Below are 6 point defects in crystals that contain germanium with their maximum shift of a host atom, gap between filled and empty levels and outward shift of the neighbours, each calculated with PBE+D3 using CP2K.

```
crystal	crystal structure	defect	max. shift of a host atom (Å)	gap between filled and empty levels (eV)	mean outward shift of neighbours (Å)
SiGeO4	Pc	Ge-on-Si antisite, cell of 24 atoms	0.161	4.0	0.13
Ba2SrCdSiGe4	Cm	Ge vacancy (next to 1 Cd and 2 Ge), cell of 26 atoms	0.237	0.0	-0.07
SiGeSn2O8	C2/m	Si-on-Sn antisite, cell of 36 atoms	0.237	0.8	-0.20
GeO2	P4_2/mnm	O vacancy, cell of 23 atoms	0.107	1.1	-0.04
GeSeS	P3m1	S vacancy (site 2 of 2), cell of 23 atoms	0.292	0.0	0.10
ZnGeP2	I-42d	Zn vacancy, cell of 31 atoms	0.211	0.0	-0.20
```

Maximum shift of a host atom and gap between filled and empty levels mostly move in opposite directions here. One exception: the Si-on-Sn antisite in SiGeSn2O8 has a larger maximum shift of a host atom than the Zn vacancy in ZnGeP2 (0.237 Å against 0.211 Å), while its gap between filled and empty levels is larger (0.8 eV against 0.0 eV). Averaged over the 3 crystals that contain oxygen, the gap between filled and empty levels is 2.0 eV. The remaining crystals average 0.0 eV.